**Calculated formation energy and minimum direct gap of crystals of space group C222_1**

The table below gives the formation energy and minimum direct gap of 11 crystals of space group C222_1, which I calculated with PBEsol in Quantum ESPRESSO. Unlike the other columns, the mean atomic mass is fixed by the formula.

| crystal | mean atomic mass (u) | formation energy (eV/atom) | minimum direct gap (eV) |
|---|---|---|---|
| CsCuBr3 | 87 | -1.08 | 0.423 |
| CsCuCl3 | 61 | -1.22 | 0.468 |
| AlGa2AsP2 | 51 | -0.42 | 1.349 |
| AlGa2AsN2 | 45 | -0.43 | 0.893 |
| Li2HgGeO4 | 44 | -1.58 | 1.525 |
| Na2HgSiO4 | 42 | -1.84 | 1.712 |
| GeO2 | 35 | -1.64 | 3.470 |
| Na2CdSiO4 | 31 | -2.05 | 2.526 |
| GaPO4 | 27 | -2.19 | 4.579 |
| SiO2 | 20 | -2.88 | 5.617 |
| SiCO4 | 17 | -1.89 | 6.468 |

I see a general tendency for the mean atomic mass to decrease as the minimum direct gap increases. The tendency does not hold for AlGa2AsP2 and AlGa2AsN2. Although AlGa2AsP2 has the larger minimum direct gap, 1.349 eV compared with 0.893 eV, its mean atomic mass of 51 u is higher than the 45 u of AlGa2AsN2. The minimum direct gap is largest for SiCO4 and smallest for CsCuBr3. The 7 crystals that contain oxygen have a mean minimum direct gap of 3.700 eV, against 0.783 eV for the others.